Table of onset of strong absorption, extinction coefficient at 193 nm and refractive index at 589 nm for crystals that contain oxygen

The table lists onset of strong absorption, extinction coefficient at 193 nm and refractive index at 589 nm for 11 crystals that contain oxygen. All values were calculated at the r2SCAN (shifted to the evGW0@r2SCAN gap) level with VASP.

```
crystal,onset of absorption above 10 per μm (eV),extinction coefficient at 193 nm,refractive index at 589 nm
YAlO3 (cubic perovskite),6.7,0.02,2.0
Sr2ZrSnO6 (P4/mmm),6.5,0.14,1.9
SrCaZr2O6 (P4/mmm),6.4,0.19,2.0
LaAl2BiO6 (P-3m1),5.4,0.81,2.0
BaO (NiAs type),5.1,0.90,2.0
PbTiO3 (cubic perovskite),4.4,1.37,2.6
ZrGe2SnO6 (P4/mmm),3.1,1.38,2.9
W3MoO12 (I4mm),2.4,1.41,2.8
HfPbO3 (cubic perovskite),3.9,1.56,2.5
SnPbO3 (cubic perovskite),4.8,1.61,2.3
PbZrO3 (cubic perovskite),3.8,1.68,2.6
```

On the whole, the refractive index at 589 nm is lower in crystals whose onset of strong absorption is higher. An example against the trend: YAlO3 has an onset of strong absorption of 6.7 eV, Sr2ZrSnO6 one of 6.5 eV. The refractive index at 589 nm of YAlO3 is 2.0, which is higher than 1.9 for Sr2ZrSnO6. The highest onset of strong absorption in the table belongs to YAlO3, at 6.7 eV. The lowest belongs to W3MoO12, at 2.4 eV.